Crystals that contain sodium and their calculated volume per atom and density

The following table gives calculated values of volume per atom and density for 10 crystals that contain sodium. The calculations were carried out in VASP at the PBE+D3(BJ) level. The column giving the mean atomic mass is determined by the formula of each crystal rather than by the calculations.

\begin{tabular}{lrrrr}
\hline
crystal & structure & mean atomic mass (u) & volume per atom (Å³) & density (g/cm³) \\
\hline
NaH12BrO6 & P1 & 10.55 & 14.56 & 1.2 \\
NaH & rock salt & 12.00 & 13.11 & 1.5 \\
NaH & CsCl type & 12.00 & 12.15 & 1.6 \\
Na2F & P-1 & 21.66 & 18.85 & 1.9 \\
NaP6 & P6/mmm & 29.83 & 21.30 & 2.3 \\
Na2Te & antifluorite & 57.86 & 30.78 & 3.1 \\
NaCrO2 & R-3m & 26.75 & 10.22 & 4.3 \\
NaI4 & C2/m & 106.12 & 40.45 & 4.4 \\
NaTe4 & P4/mmm & 106.68 & 34.36 & 5.2 \\
NaSrHfNbO6 & F-43m & 47.80 & 13.17 & 6.0 \\
\hline
\end{tabular}

The volume per atom spans a range from 10.22 Å³ for NaCrO2 up to 40.45 Å³ for NaI4. On the whole, the volume per atom is larger where the mean atomic mass is higher, even if not every pair of crystals follows this pattern. Not all crystals follow the trend, as NaCrO2 and NaH12BrO6 show. The mean atomic mass is higher for NaCrO2 (26.75 u versus 10.55 u), but the volume per atom of NaCrO2, 10.22 Å³, is smaller than that of NaH12BrO6, 14.56 Å³.